### Crystals of space group P3m1 that contain palladium: calculated elastic constant C12, Young's modulus, elastic constant C44 and elastic constant C13

For 9 crystals of space group P3m1 that contain palladium, we calculated the elastic constant C12, Young's modulus, elastic constant C44 and elastic constant C13 with PET-OMat-S, using UPET 0.3.1. The results are given below.

| crystal | C12 (GPa) | Young's modulus (GPa) | C44 (GPa) | C13 (GPa) |
|---|---|---|---|---|
| InCuAgPd | 72 | 66.0 | 37.30 | 86 |
| Al3NiPd | 87 | 180.2 | 72.90 | 72 |
| CuPd2Sn | 89 | 56.2 | 38.60 | 103 |
| InAuPd2 | 96 | 68.3 | 38.32 | 103 |
| CoCuPdSn | 104 | 35.2 | 29.29 | 76 |
| Co7Pd3 | 137 | 208.2 | 67.02 | 107 |
| NiPd2IrSi2 | 171 | 120.0 | 60.55 | 140 |
| Pd2Ir2SiGe | 178 | 124.9 | 72.12 | 142 |
| Ni3PdSiGe | 184 | 142.5 | 50.05 | 114 |

Of the crystals in the table, Co7Pd3 has the highest Young's modulus (208.2 GPa) and CoCuPdSn the lowest Young's modulus (35.2 GPa). A higher Young's modulus is, in most cases, accompanied by a higher elastic constant C44.

The trend does not hold for InCuAgPd and CuPd2Sn. Although the Young's modulus of InCuAgPd is higher (66.0 GPa compared with 56.2 GPa), its elastic constant C44 is lower, at 37.30 GPa against 38.60 GPa. The mean Young's modulus is 52.5 GPa among the 3 crystals that contain copper and 140.7 GPa among the rest.